Point defects in crystals that contain zirconium: change in volume per atom and distance to the site's neighbours

The table lists the change in volume per atom and distance to the site's neighbours of 12 point defects in crystals that contain zirconium, calculated with SevenNet-l3i5 in SevenNet 0.13.0.

```json
[
  {"crystal": "Zr3Hf2O10", "crystal structure": "I4/mmm", "defect": "10% N", "change in volume (%)": 0.45, "mean distance to neighbours (Å)": 2.2425},
  {"crystal": "ZrHf2CN", "crystal structure": "R3m", "defect": "O-doped, cell of 35 atoms", "change in volume (%)": -0.30, "mean distance to neighbours (Å)": 2.3260},
  {"crystal": "ZrMo2", "crystal structure": "I4_1/amd", "defect": "12.5% Sc, −0.8% biaxial strain in the (001) plane", "change in volume (%)": -0.22, "mean distance to neighbours (Å)": 3.1835},
  {"crystal": "Zr2CN", "crystal structure": "P4/mmm", "defect": "Cl-doped, cell of 32 atoms", "change in volume (%)": 2.21, "mean distance to neighbours (Å)": 2.5292},
  {"crystal": "Zr3GeO8", "crystal structure": "I-42m", "defect": "Ta-doped, cell of 24 atoms", "change in volume (%)": -0.96, "mean distance to neighbours (Å)": 1.9343},
  {"crystal": "ZrHf2C3", "crystal structure": "P-3m1", "defect": "Ta-doped, cell of 24 atoms", "change in volume (%)": -1.48, "mean distance to neighbours (Å)": 2.2824},
  {"crystal": "Zr4CN3", "crystal structure": "R-3m", "defect": "25% Hf", "change in volume (%)": -1.18, "mean distance to neighbours (Å)": 2.2526},
  {"crystal": "ZrAl3", "crystal structure": "I4/mmm", "defect": "10% Ta", "change in volume (%)": -0.88, "mean distance to neighbours (Å)": 2.8634},
  {"crystal": "ZrTi3O8", "crystal structure": "C222", "defect": "S-doped, cell of 36 atoms", "change in volume (%)": 2.63, "mean distance to neighbours (Å)": 2.3885},
  {"crystal": "Ba3ZrTi2O9", "crystal structure": "Cmm2", "defect": "N-doped, cell of 30 atoms", "change in volume (%)": 0.45, "mean distance to neighbours (Å)": 1.9799},
  {"crystal": "ZrNbCN", "crystal structure": "P4/mmm", "defect": "12.5% V", "change in volume (%)": -2.16, "mean distance to neighbours (Å)": 2.1696},
  {"crystal": "ZrTiO4", "crystal structure": "Pmma", "defect": "12.5% Nb", "change in volume (%)": 1.01, "mean distance to neighbours (Å)": 2.0248}
]
```

Of all entries, ZrMo2 with 12.5% Sc has the largest distance to the site's neighbours (3.1835 Å) and Ta-doped Zr3GeO8 the smallest distance to the site's neighbours (1.9343 Å). No clear trend links the change in volume per atom to the distance to the site's neighbours across these crystals. The mean distance to the site's neighbours is 2.1140 Å among the 5 crystals that contain oxygen and 2.5152 Å among the rest.